Calculated values of volume per atom and density for crystals that contain rubidium

Using PBE in VASP 6.6.1, we calculated the volume per atom and density of 13 crystals that contain rubidium, which the table below summarizes. Mean atomic masses are obtained from the formula and are not results of the calculations.

| crystal | mean atomic mass (u) | volume per atom (Å³) | density (g/cm³) |
|---|---|---|---|
| RbTe4 (P-6c2) | 119.17 | 37.87 | 5.226 |
| RbGe4N2 (I4/mmm) | 57.71 | 21.80 | 4.396 |
| RbTl (rock salt) | 144.92 | 56.72 | 4.243 |
| RbP2 (Pmmm) | 49.14 | 24.25 | 3.365 |
| RbS3 (I4/mmm) | 45.41 | 22.61 | 3.335 |
| RbP2 (P6/mmm) | 49.14 | 27.41 | 2.977 |
| Rb2ZrH4 (R-3m) | 38.03 | 21.36 | 2.956 |
| Rb3Sn (Cu3Au type) | 93.78 | 53.26 | 2.924 |
| RbCl (rock salt) | 60.46 | 37.60 | 2.670 |
| RbBr (R3m) | 82.69 | 59.29 | 2.316 |
| RbNa3Te2 (I4/mmm) | 68.27 | 51.89 | 2.185 |
| RbAlH8N4 (P4/n) | 12.61 | 10.82 | 1.935 |
| Rb3Mg (I4/mmm) | 70.18 | 64.44 | 1.808 |

The volume per atom mostly increases together with the mean atomic mass. RbTe4 departs from this trend. Its mean atomic mass is higher than that of Rb3Mg (119.17 u against 70.18 u), yet its volume per atom is smaller (37.87 Å³ against 64.44 Å³). The volume per atom is largest for Rb3Mg (64.44 Å³) and smallest for RbAlH8N4 (10.82 Å³).